### Table of electronic permittivity and minimum direct gap for crystals that contain magnesium

For 9 crystals that contain magnesium, I calculated the electronic permittivity and minimum direct gap with PBE as implemented in Quantum ESPRESSO. The results are collected in the following table.

| crystal | structure | electronic relative permittivity | minimum direct gap (eV) |
|---|---|---|---|
| MgO | zinc blende | 3.1 | 3.5 |
| MgTlH3 | cubic perovskite | 7.0 | 3.1 |
| MgAgF3 | cubic perovskite | 2.8 | 2.7 |
| MgZnSeS | Pmm2 | 5.4 | 2.0 |
| Mg4Se3S | Pm-3m | 6.3 | 1.9 |
| MgO | Pm-3n | 2.6 | 2.9 |
| Mg3ZnO4 | P-43m | 3.4 | 2.7 |
| MgZrF6 | Fm-3m | 2.0 | 6.8 |
| MgH4Cl2O2 | C2/m | 2.5 | 5.5 |

I obtain the largest minimum direct gap for MgZrF6, with 6.8 eV, and the smallest for Mg4Se3S, with 1.9 eV. As a rule, though with some exceptions, I find a lower electronic permittivity for crystals whose minimum direct gap is larger. This does not hold for MgTlH3 and MgAgF3. Although the minimum direct gap of MgTlH3 is larger (3.1 eV compared with 2.7 eV), its electronic permittivity of 7.0 is higher than the 2.8 of MgAgF3.